**Densities of states near the Fermi level across crystals of space group I4mm**

We calculated the densities of states near the Fermi level of 7 crystals of space group I4mm with PBEsol, using GPAW 26.7.0, and collect the values below. The crystal structures had been relaxed with PBE before these calculations. Mean atomic masses are taken from the formulas and do not depend on the calculations.

| crystal | mean atomic mass (u) | DOS within 0.2 eV of the Fermi level (states/eV per atom) |
|---|---|---|
| WSiGe | 94.9 | 0.175 |
| NiPt3Si4 | 94.5 | 0.180 |
| Al3NiRu | 48.1 | 0.321 |
| HfTaNbN3 | 82.4 | 0.347 |
| HfTiNbN3 | 60.2 | 0.363 |
| TaSbS5 | 66.1 | 0.447 |
| Pt6GeSb | 170.6 | 0.692 |

Knowing the mean atomic mass of a crystal here says little about its density of states near the Fermi level.